# Band gaps for crystals of space group P-3m1 that contain bismuth

The table below lists the band gaps of 11 crystals of space group P-3m1 that contain bismuth, calculated with PBE in Quantum ESPRESSO 7.5. Structural relaxation preceded the calculations and was done with PBEsol. Unlike the other columns, the mean atomic mass follows from the formula alone and was not calculated.

| crystal | mean atomic mass (u) | band gap (eV) |
|---|---|---|
| In6Au2Bi | 144 | 0.000 |
| VCrBi2 | 130 | 0.000 |
| CaPb2Bi2 | 174 | 0.000 |
| ZrCu2Bi2 | 127 | 0.000 |
| Mg2CdBi2 | 116 | 0.000 |
| Ba3SrBi2O9 | 71 | 0.312 |
| SrMg2Bi2 | 111 | 0.567 |
| BaMg2Bi2 | 121 | 0.598 |
| Ga2InBiO6 | 56 | 0.954 |
| ScAl2BiO6 | 40 | 2.018 |
| LaAl2BiO6 | 50 | 2.252 |

The 4 crystals that contain oxygen have a mean band gap of 1.384 eV, while the others average 0.166 eV. Across the table, band gap and mean atomic mass tend to move in opposite directions: where the band gap is larger, the mean atomic mass is mostly lower. For BaMg2Bi2 and Ba3SrBi2O9, the tendency is reversed. Although BaMg2Bi2 has the larger band gap (0.598 eV against 0.312 eV), its mean atomic mass of 121 u is higher than that of Ba3SrBi2O9, 71 u.